Surface energy and mean nearest-neighbour distance of films with (100) faces that contain sulfur

Tabulated are calculated surface energy and mean nearest-neighbour distance (PET-OMat-S, UPET 0.3.1) for 7 films with (100) faces that contain sulfur.

```
crystal         crystal structure    film  surface energy (J/m²)  mean nearest-neighbour distance (Å)
Li2GePbS4(100)              I-42m  13.0 Å                   0.34                                2.382
Zn5TeS4(100)                I-4m2   7.8 Å                   0.31                                2.340
CuAgAs2S2(100)             Pmn2_1   5.8 Å                   0.26                                2.275
LiGaSeS(100)               Pmn2_1   9.7 Å                   0.22                                2.345
In2SeS(100)                Pmn2_1   4.1 Å                   0.20                                2.551
KLi2PS4(100)                I-42m   6.5 Å                   0.20                                2.278
CuBiS2(100)                  Pnma   6.2 Å                   0.13                                2.358
```

In2SeS(100) has the largest mean nearest-neighbour distance (2.551 Å), CuAgAs2S2(100) the smallest (2.275 Å). Across the table, the surface energy gives little indication of the mean nearest-neighbour distance.